For 9 crystals that contain cobalt, the maximum atomic spin moments were calculated with HSE06, using the unnamed plane-wave code. The results are given in the following table. Before these calculations, the structures were relaxed with PBEsol, which is not the method used here. Mean atomic masses follow from the formulas alone and are not part of the computed results.

| crystal | max. spin moment of an atom (μB) | mean atomic mass (u) |
|---|---|---|
| Ga2CoNi (P4/mmm) | 1.2 | 64.3 |
| Cd3CoO4 (Pm) | 2.4 | 57.5 |
| Ti2CoNiO6 (R3) | 2.6 | 30.9 |
| Co3Se4 (C2/m) | 1.2 | 70.4 |
| Co3Ni5 (P2/m) | 2.1 | 58.8 |
| Mn4Co4CO (P4/mmm) | 3.1 | 48.3 |
| Cs2CoSe2 (Ibam) | 2.4 | 96.5 |
| Al2CoO4 (spinel) | 2.5 | 25.3 |
| TiInCo2N (P4/mmm) | 1.8 | 58.9 |

For the 4 entries that contain oxygen, the mean maximum atomic spin moment comes to 2.6 μB. The rest of the table averages 1.7 μB. A larger maximum atomic spin moment mostly goes together with a lower mean atomic mass in this table. Compared with TiInCo2N, Cs2CoSe2 has a larger maximum atomic spin moment, 2.4 μB against 1.8 μB. Its mean atomic mass, however, is higher: 96.5 u against 58.9 u. Likewise, Mn4Co4CO has the larger maximum atomic spin moment when compared with Al2CoO4, with 3.1 μB against 2.5 μB. Its mean atomic mass is nevertheless higher: 48.3 u for Mn4Co4CO and 25.3 u for Al2CoO4. It should be recorded that calculations of this type do not settle whether the crystals can be made, and some have not been made.